Computed mean nearest-neighbour distance and minimum direct gap for a set of crystals of space group P4/mbm

For 9 crystals of space group P4/mbm, the table reports mean nearest-neighbour distance and minimum direct gap as obtained from calculations with r2SCAN. These calculations were carried out in VASP. The mean atomic mass requires no calculation beyond the formula of each crystal.

```
crystal	mean nearest-neighbour distance (Å)	minimum direct gap (eV)	mean atomic mass (u)
K3SiCl7	2.604	3.93	35.78
RbAlF4	1.977	8.33	31.41
Cs3NiF5	2.327	1.92	61.38
Cs3PdF5	2.430	2.71	66.68
Cs2HI	3.307	3.39	98.43
MoSO6	1.743	0.17	28.00
K3SiF7	2.059	7.15	25.31
K3SiH7	2.013	3.58	13.86
K3SiBr7	2.804	2.31	64.06
```

- Of the crystals listed, Cs2HI has the largest mean nearest-neighbour distance, at 3.307 Å. The smallest mean nearest-neighbour distance belongs to MoSO6, at 1.743 Å.
- In most cases, a larger mean nearest-neighbour distance goes with a higher mean atomic mass.
- A counterexample is found in K3SiF7 and RbAlF4. With 2.059 Å against 1.977 Å, K3SiF7 has the larger mean nearest-neighbour distance. With 25.31 u against 31.41 u, its mean atomic mass is still lower than that of RbAlF4.